What follows is a table of 11 crystals of two elements. The degree of spin polarisation near the Fermi level and density in it were calculated at the PBE level with CP2K.

| crystal | structure | degree of spin polarisation (%) | density (g/cm³) |
|---|---|---|---|
| CrSi2 | fluorite | 0.0 | 3.890 |
| MnBi | NiAs type | 4.8 | 9.082 |
| Fe3Ge | P6_3/mmc | 16.9 | 8.159 |
| VAl2 | I4/mmm | 28.1 | 3.916 |
| TiSn | P-3m1 | 28.7 | 5.601 |
| LuNi5 | P6/mmm | 42.4 | 9.621 |
| InFe3 | Cu3Au type | 50.9 | 8.392 |
| Ni2H | R-3m | 59.6 | 8.256 |
| CrN | rock salt | 78.4 | 6.009 |
| Ni3Pd | P6_3/mmc | 83.0 | 9.557 |
| VO2 | rutile | 99.5 | 4.586 |

For these crystals, knowing the degree of spin polarisation near the Fermi level doesn't tell you much about the density. If you sort by degree of spin polarisation near the Fermi level, VO2 comes out on top with 99.5 % and CrSi2 at the bottom with 0.0 %.

One thing to watch: PBE tends to give slightly larger volumes than measured, and therefore slightly lower densities.